# Crystals of space group C2/m: volume per atom and density

Below are MACE-MPA-0 results for 10 crystals of space group C2/m. The calculations were run in MACE and give the volume per atom and density of each crystal.

| crystal | volume per atom (Å³) | density (g/cm³) |
|---|---|---|
| WMo | 15.855 | 14.65 |
| Bi | 34.837 | 9.96 |
| FeCo2Ni | 11.325 | 8.52 |
| Sn6C5 | 15.233 | 7.65 |
| Ge3Sn2 | 27.768 | 5.45 |
| BaNa2SnO4 | 16.121 | 4.71 |
| Na2Cu2TeO6 | 13.106 | 4.57 |
| Na2CeYSe4 | 27.292 | 4.49 |
| ZrTiSi4 | 15.521 | 4.48 |
| Al6Ga | 16.642 | 3.30 |

No clear trend links the volume per atom to the density here. The density of a crystal follows from two quantities. These are the mean atomic mass and the volume per atom. Their ratio, in u per Å³, is converted to g/cm³ by a factor of 1.6605. The density of WMo is the highest in this set, at 14.65 g/cm³. At the other end, Al6Ga has a density of 3.30 g/cm³.